The table below lists the gap between filled and empty levels and maximum atomic spin moment of 11 point defects in crystals that contain oxygen, which I calculated with PBEsol in SIESTA. Before these calculations I had relaxed all crystal structures with r2SCAN.

| crystal | crystal structure | defect | gap between filled and empty levels (eV) | max. spin moment of an atom (μB) |
|---|---|---|---|---|
| ScBiO3 | R3c | Pb-doped, cell of 30 atoms | 0.06 | 0.22 |
| NbInO4 | P2/c | Sn-doped, cell of 24 atoms | 0.00 | 0.22 |
| CaTaAlO5 | C2/c | Hg-doped, cell of 32 atoms | 0.28 | 0.24 |
| ZrO2 | P4_2/nmc | 6.25% Ag | 0.24 | 0.28 |
| MgCd3O4 | Amm2 | Ag-doped, cell of 32 atoms | 0.12 | 0.31 |
| In2O3 | Ia-3 | In vacancy (site 1 of 2), cell of 39 atoms | 0.00 | 0.34 |
| HfPbO3 | R3c | Al-doped, cell of 30 atoms | 0.09 | 0.36 |
| Al2O3 | R-3c | H interstitial, cell of 41 atoms | 1.80 | 0.41 |
| B3BiO6 | C2 | B vacancy (4-fold site), cell of 29 atoms | 0.39 | 0.72 |
| Na14Mn2O9 | P-3 | O vacancy (site 2 of 3), cell of 24 atoms | 0.10 | 4.26 |
| Zn2CdO3 | Cm | 12.5% Mn | 0.00 | 4.37 |

In this set, knowing the maximum atomic spin moment of a crystal tells me little about its gap between filled and empty levels.